For 14 crystals of space group C2/c that contain oxygen, the table gives the density and mean nearest-neighbour distance as calculated with MACE-MPA-0+D3(BJ) in MACE. We take the mean atomic mass from the formula, so it does not depend on the calculations.

```
crystal    density (g/cm³)  mean atomic mass (u)  mean nearest-neighbour distance (Å)
Ta2O5                 8.68                    63                               1.9074
YTaO4                 7.44                    56                               1.9760
ScTaO4                7.23                    48                               1.9483
Li2HfO3               6.82                    40                               2.0672
AuSbO4                6.26                    64                               1.9879
LaNbO4                5.84                    49                               1.9930
La2SeO6               5.83                    50                               1.9907
SnO2                  5.52                    50                               1.9953
Y2ZrO5                4.99                    44                               2.1361
LiNbO3                4.06                    30                               1.9391
HfSiO4                4.04                    45                               1.7283
MgZnSi2O6             3.63                    24                               1.7070
CaMgSi2O6             3.24                    22                               1.7389
CaAl4O7               2.86                    22                               1.8045
```

The density ranges from 2.86 g/cm³ for CaAl4O7 to 8.68 g/cm³ for Ta2O5. The density and the mean atomic mass follow a common tendency, with a higher density generally going with a higher mean atomic mass. Compared with SnO2, Li2HfO3 has a higher density (6.82 g/cm³ against 5.52 g/cm³) but a lower mean atomic mass (40 u against 50 u), contrary to the trend. SnO2 is less dense than Li2HfO3 despite its heavier atoms. The reason lies in the volume per atom, 15.118 Å³ for SnO2 against 9.760 Å³ for Li2HfO3, which more than offsets the extra mass because density equals mean atomic mass over volume per atom. The 3 crystals that contain tantalum have a mean density of 7.78 g/cm³, and the others one of 4.83 g/cm³.